### Volume per atom and density of crystals of four elements

For 9 crystals of four elements, the table gives the volume per atom and density as calculated with LDA in CP2K. Unlike the other columns, the mean atomic mass is not calculated but taken from the formula.

```
crystal,structure,mean atomic mass (u),volume per atom (Å³),density (g/cm³)
Mg4ZnCdO6,P2/m,31,9.9,5.2
AlB7PN7,Imm2,14,10.0,2.4
Sc2TiSiO7,Cm,25,11.8,3.5
Cu3AsSe2S2,Cmm2,61,19.1,5.3
MgZn4CdS6,R3m,49,20.2,4.1
Cr2SeI2O,Pmm2,75,22.5,5.6
Cd2Si2P3I3,Cm,75,23.8,5.3
Sb2As2Te3Se3,C2/m,101,27.5,6.1
AlGaIn2Sb4,I-42m,102,30.8,5.5
```

On the whole, the density is higher where the mean atomic mass is higher. MgZn4CdS6 goes against this tendency. Its mean atomic mass is higher than that of Mg4ZnCdO6 (49 u against 31 u), yet its density, 4.1 g/cm³, is lower than the 5.2 g/cm³ of Mg4ZnCdO6. Why is MgZn4CdS6 the less dense crystal when its atoms are heavier than those of Mg4ZnCdO6? The volume per atom decides it. It is 20.2 Å³ for MgZn4CdS6 and 9.9 Å³ for Mg4ZnCdO6, and since density is mean atomic mass over volume per atom, the larger volume wins. The 3 crystals that contain selenium have a mean density of 5.7 g/cm³. For the others, the mean is 4.3 g/cm³. Looking at the density column, the highest value belongs to Sb2As2Te3Se3 (6.1 g/cm³) and the lowest to AlB7PN7 (2.4 g/cm³).

Not all of these crystals are necessarily possible to make, and some exist only on paper. Calculations like these cannot settle that question.